Using the unnamed code and HISS+SOC, I worked out the ionisation energy and band gap of 7 films with (010) faces. The results are gathered in the table. The geometries were relaxed beforehand, using HSE06.

```
crystal          crystal structure    film  ionisation energy (eV)  band gap (eV)
SrAgBiSe3(010)              P2_1/m   6.3 Å                   5.362            1.3
Sr2ZnBiP(010)               P2_1/m   4.5 Å                   4.287            1.6
Ag2SnTe2Se(010)             Cmc2_1   6.7 Å                   5.879            1.7
YS2(010)                      C2/m   8.5 Å                   5.916            3.3
NbGaO4(010)                   P2/c  11.1 Å                   9.232            5.2
TaGaO4(010)                   P2/c  11.2 Å                   9.415            5.7
HfO2(010)                     Pnma   4.9 Å                   9.258            7.0
```

Of all the crystals in the table, HfO2(010) has the largest band gap, 7.0 eV. The smallest band gap, 1.3 eV, belongs to SrAgBiSe3(010). The ionisation energy and the band gap largely move in step: the higher the one, the larger the other, as a rule.

The tendency does not hold for SrAgBiSe3(010) compared with Sr2ZnBiP(010). Although the ionisation energy of SrAgBiSe3(010) is higher (5.362 eV against 4.287 eV), its band gap, 1.3 eV, is smaller than the 1.6 eV of Sr2ZnBiP(010). The 3 crystals that contain oxygen have a mean band gap of 6.0 eV, the others one of 2.0 eV.